# Table: mean nearest-neighbour distance and minimum direct gap of crystals that contain aluminium

Here are mean nearest-neighbour distance and minimum direct gap for 8 crystals that contain aluminium. None of these are measured. They were calculated with HSE06 in VASP 6.6.1.

| crystal | mean nearest-neighbour distance (Å) | minimum direct gap (eV) |
|---|---|---|
| Al2Ga3As5 (Imm2) | 2.46 | 1.891 |
| AlCd2AgS4 (I-42m) | 2.37 | 2.540 |
| AlAgS2 (R-3m) | 2.37 | 3.229 |
| AlCuO2 (R-3m) | 1.88 | 4.021 |
| AlInO3 (R3c) | 1.93 | 4.191 |
| ScAl3N4 (P3m1) | 1.91 | 4.336 |
| LaLuAl2O6 (P-3m1) | 1.94 | 5.397 |
| Al2O3 (R-3c) | 1.85 | 8.153 |

The largest minimum direct gap in the table belongs to Al2O3. The smallest belongs to Al2Ga3As5. Sort the crystals by mean nearest-neighbour distance. The minimum direct gap then mostly falls along the list. So a larger mean nearest-neighbour distance tends to go with a smaller minimum direct gap. The tendency does not hold for LaLuAl2O6 and AlCuO2. The mean nearest-neighbour distance is 1.94 Å for LaLuAl2O6 and 1.88 Å for AlCuO2. The minimum direct gap is 5.397 eV for LaLuAl2O6 and 4.021 eV for AlCuO2, so larger for LaLuAl2O6.